Below are mean nearest-neighbour distance and density of 12 crystals of four elements. All values were calculated with PET-MAD-S 1.6 using UPET.

```
crystal     structure  mean nearest-neighbour distance (Å)  density (g/cm³)
Ba2NbSbS6       P-3m1                                2.675              4.3
Ta3NbAs4P4         Cm                                2.519              8.6
GaIn3As2P2         Cm                                2.494              5.1
GaInAu2S6          P1                                2.370              5.6
TiVCo2Si2      Pmn2_1                                2.340              6.2
ZrTaWC3         P-3m1                                2.231             11.9
Lu2Y2N3F3          Pm                                2.224              7.2
Ba2Sn3PbO9     P4/mmm                                2.220              7.8
Ga3AsPN          Imm2                                2.212              5.2
YNbSN2          P-6m2                                2.203              5.4
TaAlGe2O6       Fm-3m                                2.050              6.6
Na4ZrCO6           C2                                1.812              2.9
```

The density and the mean nearest-neighbour distance do not follow each other in any clear way here. The mean nearest-neighbour distance is largest for Ba2NbSbS6 at 2.675 Å and smallest for Na4ZrCO6 at 1.812 Å.